# Electron affinity and minimum direct gap for a set of films with (11-20) faces that contain tellurium

We calculated the electron affinity and minimum direct gap for 16 films with (11-20) faces that contain tellurium and collected the results in the table below. The method was LDA, and the program was GPAW. All structures had been relaxed with PBE before we ran the calculations described here.

```
crystal            crystal structure                    film  electron affinity (eV)  minimum direct gap (eV)
GeSnTeS(11-20)                   R3m                   6.3 Å                   4.448                     0.94
CdHgTeS(11-20)                     –  8 Å, Te at the surface                   4.371                     0.67
Cd2TeS(11-20)                      –  8 Å, Te at the surface                   4.163                     1.69
CdPbTeSe(11-20)                  R3m                   6.5 Å                   3.553                     1.71
HgZnTe2(11-20)                   R3m                  11.3 Å                   4.578                     0.73
MgCd2Te2Se(11-20)               P3m1                   6.8 Å                   4.096                     1.62
MgTe(11-20)                 wurtzite                  11.5 Å                   3.608                     2.44
MgCdTe2(11-20)                   R3m                   7.0 Å                   3.959                     1.75
Mg4Te3Se(11-20)                 P3m1                  11.3 Å                   3.823                     2.27
Sn3Te2Se(11-20)                P-3m1                   8.9 Å                   4.257                     0.62
AgInTe2(11-20)                   R3m                   4.7 Å                   4.110                     1.43
Mg3TeSeS(11-20)                 P3m1                   8.6 Å                   3.775                     2.14
Pb2TeSe(11-20)                  R-3m                   9.0 Å                   3.878                     1.01
ZnTe(11-20)                 wurtzite                   4.4 Å                   2.994                     2.82
MgPbTeSe(11-20)                  R3m                   8.5 Å                   3.821                     1.69
ZnCd2Te3(11-20)                 P3m1                   6.9 Å                   4.047                     1.46
```

Looking down the electron affinity column, we found the largest value for HgZnTe2(11-20) (4.578 eV) and the smallest for ZnTe(11-20) (2.994 eV). As a rule, a larger electron affinity went along with a smaller minimum direct gap in this table. The rule was a tendency, and it had exceptions. Not all crystals followed this. Compared with Pb2TeSe(11-20), Cd2TeS(11-20) had a larger electron affinity, 4.163 eV against 3.878 eV, and still a larger minimum direct gap, 1.69 eV against 1.01 eV. We found a further exception when we compared Mg4Te3Se(11-20) with CdPbTeSe(11-20). The electron affinity of Mg4Te3Se(11-20) was larger, at 3.823 eV against 3.553 eV, while its minimum direct gap was larger, at 2.27 eV against 1.71 eV. Mg4Te3Se(11-20) and Pb2TeSe(11-20) had nearly the same electron affinity (3.823 eV and 3.878 eV), but their minimum direct gap differed clearly: 2.27 eV against 1.01 eV.